The table lists the longitudinal speed of sound and density of 15 crystals that contain iron, calculated with MACE-MPA-0 in MACE 0.3.16. These results say nothing about whether all the crystals can be made, and some are purely hypothetical.

| crystal | structure | longitudinal speed of sound (km/s) | density (g/cm³) |
|---|---|---|---|
| FePdSi2 | P2_1 | 6.3 | 7.43 |
| Fe3CoNi8 | C2/m | 6.3 | 8.61 |
| FeNi | P4/mmm | 5.9 | 8.35 |
| Zn5FeO6 | Cm | 5.7 | 5.27 |
| Fe4Co3Pt | Cmmm | 5.6 | 10.02 |
| FeCoNi | P3m1 | 5.4 | 8.49 |
| InFe5 | Cmmm | 5.4 | 8.20 |
| Fe3Ni4Pd4Pt | Pmm2 | 5.3 | 10.65 |
| MnFeCo3Pd3 | P2/m | 5.3 | 9.46 |
| TiFe2Pd | P4mm | 5.2 | 8.05 |
| Fe5Ni4AgPt2 | Pmm2 | 5.1 | 10.89 |
| FeBiSO2 | P4mm | 5.0 | 6.51 |
| Mn2FeSb | F-43m | 4.7 | 8.79 |
| Fe2NiPt | R3m | 4.5 | 11.65 |
| K2FeCoSe4 | C2 | 2.7 | 3.93 |

Density does not follow longitudinal speed of sound in any clear way across these crystals.